I calculated mean nearest-neighbour distance, minimum optical phonon frequency, maximum zone-centre phonon frequency without LO shift and density for 11 crystals of space group P-6m2 with SevenNet-0, using SevenNet 0.13.0. The results are collected in the table below.

```
crystal      mean nearest-neighbour distance (Å)  min. optical phonon at Γ (cm⁻¹)  max. phonon at Γ, no LO shift (cm⁻¹)  density (g/cm³)
Al2CO                                     2.0051                           280.77                                 755.5            3.186
Mn4AlGaC2                                 2.1260                            67.49                                 511.0            6.338
Cd2SeS                                    2.8147                            49.39                                 214.8            6.173
LiIn3Co6Sb3                               2.5975                           −33.11                                 368.1            8.518
Ta3Pd8Si                                  2.6234                           −53.91                                 220.9           12.536
K2VCS                                     2.6015                           −54.83                                 508.7            2.485
HgSbTe2                                   3.0355                           −79.16                                  85.6            6.323
HfCrN2                                    2.1799                           −96.50                                 621.5           10.310
KCdGeO3F                                  1.9851                          −275.17                                 797.9            3.877
W2CO                                      2.2349                          −275.97                                 728.1           14.377
AlGaSbN                                   2.4476                          −285.67                                 302.8            4.381
```

Within this set, the minimum optical phonon frequency does not follow the density in any recognizable manner. I find the highest density for W2CO (14.377 g/cm³) and the lowest for K2VCS (2.485 g/cm³). Averaged over the 3 crystals that contain aluminium, the density is 4.635 g/cm³, against 8.075 g/cm³ for the remaining ones. Where the phonon table shows a negative frequency, the mode is in fact imaginary. This tells me the structure cannot remain stable in this form.